Calculated band gaps for 11 crystals that contain scandium are tabulated here. Method: r2SCAN, program: VASP. Relaxation was done separately, with PBE, ahead of these calculations. Mean atomic mass comes from the formula alone, not from the calculations.

```
crystal,structure,band gap (eV),mean atomic mass (u)
Ba2ScTaO6,Amm2,1.91,60
ScGaIn2N4,Cmmm,0.88,50
ScInN2,C2,2.16,47
Y3Sc2InN6,Cm,1.07,46
La2ScAlO6,P-6m2,3.65,45
YSc2AlIn2N6,Cm,2.07,43
Y4Sc2InBN8,Pm,1.15,43
ScAl2In2N5,R3m,1.43,40
Sc5Ga2N7,R-3m,1.01,33
ScFeO3,R3c,1.22,30
MgSc4ZnN4F4,F-43m,2.25,29
```

Of all entries, La2ScAlO6 has the largest band gap at 3.65 eV, while ScGaIn2N4 has the smallest at 0.88 eV. No clear link between the band gap and the mean atomic mass is visible here. The 3 crystals that contain aluminium have a mean band gap of 2.38 eV. The others average 1.46 eV.